# Mean nearest-neighbour distance and band gap of films with (11-20) faces

This table lists mean nearest-neighbour distance and band gap for 14 films with (11-20) faces, all calculated with PBE in VASP.

```
crystal          crystal structure                     film  mean nearest-neighbour distance (Å)  band gap (eV)
MgZnSeS(11-20)                 R3m                    6.0 Å                               2.3766            2.5
Zn2TeSe(11-20)                 R3m                    4.2 Å                               2.4589            2.4
ZnCdSeS(11-20)                 R3m                    4.1 Å                               2.3718            2.3
GaInP2(11-20)                  R3m                    4.1 Å                               2.3687            1.9
MgZnTe2(11-20)                P3m1                   13.4 Å                               2.6862            1.9
AlGaSbP(11-20)                P3m1                    8.3 Å                               2.4356            1.2
AlGaSbAs(11-20)               P3m1                    8.5 Å                               2.5177            1.1
Zn2CdO3(11-20)                P3m1                    8.4 Å                               1.9819            0.9
TiSiC2(11-20)                  R3m                    6.4 Å                               1.8811            0.7
As(11-20)                        –  10 Å, As at the surface                               2.4318            0.0
TaSiC2(11-20)               P6_3mc                    6.4 Å                               1.8939            0.0
ZrHfSe4(11-20)                R-3m                   10.0 Å                               2.6344            0.0
MnTe(11-20)              NiAs type                    6.3 Å                               2.7114            0.0
CoRh(11-20)                   R-3m                    4.0 Å                               2.4343            0.0
```

Between band gap and mean nearest-neighbour distance there's no clear relation in this table.